**Table of mean nearest-neighbour distance, density and maximum atomic spin moment for crystals that contain germanium**

For 18 crystals that contain germanium we give the mean nearest-neighbour distance, density and maximum atomic spin moment. All values were computed with PBE using GPAW.

```
crystal      structure  mean nearest-neighbour distance (Å)  density (g/cm³)  max. spin moment of an atom (μB)
Co2PdPtGe2       P-6m2                               2.5164            11.17                               1.3
Zr3CoPd2Ge3       Amm2                               2.5789             8.38                               0.4
MnFeNi2Ge2       P-3m1                               2.4356             8.31                               3.0
YMn6Ge2Sn4      P6/mmm                               2.6518             8.03                               2.2
Mn6GeSnC2       P4/mmm                               2.0771             7.94                               1.3
TaFeGePbO6       F-43m                               2.1601             7.93                               4.0
TiFe6Ge6        P6/mmm                               2.5175             7.71                               1.9
Fe6SiGe         P4/mmm                               2.5372             7.66                               2.2
MgCo4Ge          P-6m2                               2.4123             7.54                               1.4
Fe5GeB2         I4/mcm                               2.1196             7.54                               2.2
MnNi2Ge2          Cmcm                               2.3977             7.44                               3.4
TiCr2Ge6          C222                               2.5910             7.29                               1.1
LaCrGe3       P6_3/mmc                               2.6326             7.06                               1.5
Fe8Si6GeSn          R3                               2.3371             6.91                               1.8
FeGeH2            Cmmm                               1.9038             6.31                               1.9
CrGeTe2           Pnnm                               2.8732             6.19                               3.4
VGeO4             Cmmm                               1.9194             5.20                               1.0
V4GeS8           F-43m                               2.2976             3.85                               0.9
```

In this table the maximum atomic spin moment and the density show no clear relation. Crystals that contain cobalt (3 of them) have an average maximum atomic spin moment of 1.0 μB, and the others one of 2.1 μB.